Maximum atomic spin moment and gap between filled and empty levels in point defects in crystals that contain cadmium

The table lists the maximum atomic spin moment and gap between filled and empty levels of 8 point defects in crystals that contain cadmium. All values were calculated with r2SCANh in VASP 6.6.1. These calculations start from structures relaxed beforehand with PBE.

```
crystal     crystal structure                                                       defect  max. spin moment of an atom (μB)  gap between filled and empty levels (eV)
GaInCdSe4                 I-4                                   Pb-doped, cell of 35 atoms                               0.1                                     0.606
MgCdTe2                  P3m1                                                     11.1% In                               0.2                                     0.033
ZnCdTe2                  P3m1  Zn-on-Te antisite (next to 1 Cd and 3 Zn), cell of 36 atoms                               0.2                                     0.918
CdAl2O4                spinel                                 Al vacancy, cell of 27 atoms                               0.4                                     0.000
Mg2Zn3CdO6               P3m1                                    N-doped, cell of 36 atoms                               0.6                                     1.005
Mg2ZnCdO4                P4mm                                   Cu-doped, cell of 32 atoms                               0.7                                     1.536
CdS                     I-4m2                25% Mn, +2% biaxial strain in the (001) plane                               4.4                                     1.685
MnCd2S3                  P3m1                                    P-doped, cell of 24 atoms                               4.5                                     0.000
```

We find no clear link between the maximum atomic spin moment and the gap between filled and empty levels here. The maximum atomic spin moment is largest for P-doped MnCd2S3, at 4.5 μB. It is smallest for Pb-doped GaInCdSe4, at 0.1 μB.